Shear modulus and transverse speed of sound in a set of crystals that contain nickel

This table covers shear modulus and transverse speed of sound for 7 crystals that contain nickel. The numbers come from calculations. They were run in SevenNet 0.13.0 with SevenNet-0. One column is not computed: the mean atomic mass. It is taken from the formula.

```
crystal         structure  shear modulus (GPa)  transverse speed of sound (km/s)  mean atomic mass (u)
Fe3NiB4                Pm                82.92                             3.428                 33.68
MnFeCo4Ni2           P3m1                72.76                             2.842                 57.99
Zn2Co3Ni3C2          R-3m                57.93                             2.703                 50.77
NiCu5AgPt            Pmm2                42.35                             1.970                 84.92
Ni2Ru3             P4/mmm                41.69                             1.952                 84.12
YNiSb        half-Heusler                32.39                             2.160                 89.79
NiPt3S4              Pmmm                21.05                             1.554                 96.52
```

Fe3NiB4 has the highest shear modulus in the table, at 82.92 GPa. NiPt3S4 has the lowest, at 21.05 GPa. A higher mean atomic mass mostly goes with a lower shear modulus. The link is not strict. MnFeCo4Ni2 and Zn2Co3Ni3C2 break this trend. MnFeCo4Ni2 has the higher mean atomic mass of the two, 57.99 u against 50.77 u. Yet its shear modulus is higher: 72.76 GPa against 57.93 GPa.